For 12 crystals of space group R3m that contain manganese, the lattice parameter a, density and density of states near the Fermi level were calculated with PBE using GPAW 26.7.0 and are given below.

```
crystal,a (Å),density (g/cm³),DOS within 0.2 eV of the Fermi level (states/eV per atom)
MnCrTe2,4.42,4.82,0.50
Mn2CoCuSb2,4.20,7.51,0.28
Mn2CoAuSb2,4.29,8.82,0.32
Hf3TaNbMn,5.89,12.39,0.83
TaNbV3Mn,5.05,9.05,0.49
Mn2CoAgSb2,4.29,7.54,0.33
MgMnAs2,4.19,3.92,0.34
TaNbMnCr3,4.86,9.78,1.39
Nb3Mn3Al2,4.35,7.00,0.92
Mn2PBr,4.04,3.58,0.72
Mn2CoPdSb2,4.23,7.92,0.46
TaNbMnMo3,5.17,10.49,1.11
```

As a tendency, the lattice parameter a is larger for the crystals with a higher density. The tendency fails for Mn2CoPdSb2 and MnCrTe2. Although Mn2CoPdSb2 has the higher density, 7.92 g/cm³ against 4.82 g/cm³, its lattice parameter a of 4.23 Å is smaller than the 4.42 Å of MnCrTe2. The series Mn2CoCuSb2 7.51 g/cm³, Mn2CoAgSb2 7.54 g/cm³, Mn2CoAuSb2 8.82 g/cm³ differs in one element only, taken down its group, and the density increases throughout. In this set, Mn2PBr has the lowest density, 3.58 g/cm³, and Hf3TaNbMn the highest, 12.39 g/cm³. The 4 crystals that contain tantalum have a mean density of 10.43 g/cm³. For the others, the mean is 6.39 g/cm³.